Listed below are the density of states near the Fermi level, work function and net spin moment per atom of 6 films that contain aluminium. None of the values is taken from experiment: each was calculated with LDA, with VASP 6.6.1 used for the runs. All structures used here had been relaxed beforehand, with PBE.

| crystal | crystal structure | film | DOS within 0.2 eV of the Fermi level (states/eV per atom) | work function (eV) | net moment per atom (μB) |
|---|---|---|---|---|---|
| Al2Co3Si(100) | – | 8 Å, Si at the surface | 1.10 | 4.78 | 0.260 |
| AlCo(100) | – | 8 Å, Al at the surface | 1.10 | 4.55 | 0.239 |
| Al2GaCo3(100) | – | 8 Å, Ga at the surface | 1.11 | 4.75 | 0.313 |
| Ti2Al3Co(010) | – | 12 Å, Co at the surface | 1.00 | 4.12 | 0.000 |
| AlFe3(110) | Fm-3m | 4.1 Å | 0.92 | 4.90 | 1.663 |
| Ti3Al2Cu(001) | P2/m | 6.8 Å | 1.40 | 4.62 | 0.000 |

As a rule, though not without exceptions, the work function is larger for those crystals whose net spin moment per atom is larger. An exception to this is found in AlCo(100) and Ti3Al2Cu(001). The net spin moment per atom of AlCo(100) is larger (0.239 μB against 0.000 μB), yet its work function is smaller, at 4.55 eV compared with 4.62 eV.